## Energy above the bulk, work function and density of states near the Fermi level of sheets that contain titanium

The data cover 6 sheets that contain titanium. For each one the table gives the energy above the bulk, work function and density of states near the Fermi level. We calculated them with r2SCAN+D3(BJ), using GPAW.

```
crystal           form  energy above the bulk (J/m²)  work function (eV)  DOS within 0.2 eV of the Fermi level (states/eV per atom)
TiSnSe3S      2 layers                         0.335                6.03                                                       0.18
TiSe2         3 layers                         0.440                5.46                                                       0.23
TiSeS     single layer                         0.415                5.54                                                       0.23
TiTe2         5 layers                         0.460                4.98                                                       0.41
TiClO         2 layers                         0.302                5.17                                                       0.51
TiBrO     single layer                         0.267                4.84                                                       0.52
```

The table shows a trend. Where the work function is larger, the density of states near the Fermi level is mostly lower. The trend does not hold for TiClO and TiTe2. Work function: 5.17 eV for TiClO, 4.98 eV for TiTe2. Density of states near the Fermi level: 0.51 states/eV per atom for TiClO, 0.41 states/eV per atom for TiTe2. So TiClO has the larger work function, but its density of states near the Fermi level is higher. Mean work function: 5.68 eV for the 3 crystals that contain selenium, 5.00 eV for the others.